# Density of states near the Fermi level and work function of films with (001) faces

The density of states near the Fermi level and work function of 17 films with (001) faces were calculated with r2SCAN in VASP 6.6.1, and the results are collected in the following table. The calculations were done on structures relaxed beforehand with a separate method, PBEsol.

| crystal | crystal structure | film | DOS within 0.2 eV of the Fermi level (states/eV per atom) | work function (eV) |
|---|---|---|---|---|
| ZrAg(001) | P4/nmm | 6.5 Å | 1.95 | 3.964 |
| NiPd(001) | – | 9 Å, Pd at the surface | 0.87 | 4.700 |
| Ta3Si2Ge4(001) | C2 | 6.7 Å | 0.84 | 4.306 |
| FeNi(001) | C2/m | 4.3 Å | 0.81 | 4.149 |
| FeCo(001) | – | 8 Å, Fe at the surface | 0.78 | 5.015 |
| Ta(001) | bcc | 8.2 Å | 0.73 | 3.778 |
| AlW2(001) | Fmmm | 19.6 Å | 0.67 | 5.705 |
| Ta2VC3(001) | Immm | 4.6 Å | 0.67 | 4.140 |
| Hf2PtSi3(001) | – | 8 Å, Pt at the surface | 0.64 | 4.910 |
| Sn9As2(001) | – | 9 Å, As at the surface | 0.62 | 4.339 |
| Zr3GaSb2(001) | – | 8 Å, Ga at the surface | 0.60 | 3.555 |
| ZrSb(001) | – | 8 Å, Sb at the surface | 0.45 | 3.931 |
| PdGe(001) | Pnma | 12.4 Å | 0.41 | 4.570 |
| HfSi2(001) | Cmcm | 5.5 Å | 0.41 | 4.355 |
| Hf2TiC3(001) | Immm | 4.8 Å | 0.40 | 3.478 |
| Ni3PtSi4(001) | – | 11 Å, Pt at the surface | 0.30 | 4.648 |
| AlPt(001) | P2_13 | 9.7 Å | 0.28 | 4.524 |

The density of states near the Fermi level ranges from 0.28 states/eV per atom for AlPt(001) up to 1.95 states/eV per atom for ZrAg(001). Sorting the crystals by work function leaves the density of states near the Fermi level scattered, so within this table the two are not clearly related. Compare ZrAg(001) and ZrSb(001). Their work function is almost equal (3.964 eV and 3.931 eV), while the density of states near the Fermi level is 1.95 states/eV per atom for the first and 0.45 states/eV per atom for the second. Taking the 3 crystals that contain zirconium as one group, we find a mean density of states near the Fermi level of 1.00 states/eV per atom, and for all other crystals 0.60 states/eV per atom.